**Computed defect formation energy, outward shift of the neighbours and maximum shift of a host atom for selenium vacancies**

For 14 selenium vacancies, we calculated the defect formation energy, outward shift of the neighbours and maximum shift of a host atom with PBE+D3(BJ) in the unnamed plane-wave code, and the results are collected in the table below.

```
crystal,crystal structure,defect,defect formation energy (eV),mean outward shift of neighbours (Å),max. shift of a host atom (Å)
Zr3TiSe7S,P3m1,"Se vacancy (site 1 of 7), cell of 35 atoms",3.1,0.25,0.277
Hf3Se5S,P3m1,"Se vacancy (site 4 of 5), cell of 35 atoms",3.8,0.05,0.049
Al8Se7S,Cm,"Se vacancy (site 3 of 7), cell of 31 atoms",3.3,-0.27,0.282
TaSe2,P6_3/mmc,"Se vacancy, cell of 23 atoms",1.5,0.22,0.452
TaSnSe4,P2/m,"Se vacancy (next to 1 Sn and 2 Ta), cell of 23 atoms",1.8,0.35,0.494
Ga8Se5S3,P3m1,"Se vacancy (site 5 of 5), cell of 47 atoms",2.6,-0.37,0.375
Mo4Se5S3,Cm,"Se vacancy (site 5 of 5), cell of 23 atoms",3.1,-0.05,0.067
Nb2Se3S,P-6m2,"Se vacancy (site 2 of 3), cell of 35 atoms",2.7,0.23,0.507
Ti2SeS3,P3m1,"Se vacancy, cell of 23 atoms",2.7,0.10,0.108
Pt3Se4S2,P-3m1,"Se vacancy (site 2 of 2), cell of 35 atoms",2.0,-0.02,0.071
NbWTeSe3,P3m1,"Se vacancy (site 2 of 3), cell of 23 atoms",2.7,0.17,0.200
BiSbTe2Se,P1,"Se vacancy (next to 2 Bi and 1 Sb), cell of 29 atoms",1.6,-0.13,0.386
TaMo3Se2S6,Imm2,"Se vacancy, cell of 23 atoms",3.0,-0.04,0.045
Bi3Se4,R-3m,"Se vacancy (6-fold site), cell of 27 atoms",0.1,-0.42,2.353
```

The outward shift of the neighbours ranges from -0.42 Å for the Se vacancy in Bi3Se4 to 0.35 Å for the Se vacancy in TaSnSe4. For these crystals, knowing the defect formation energy gives little indication of the outward shift of the neighbours. For the 3 entries that contain tantalum, the mean outward shift of the neighbours is 0.18 Å, against -0.04 Å for the others.

For the neutral defects studied, energies are given relative to the pure elements, with which atoms are exchanged.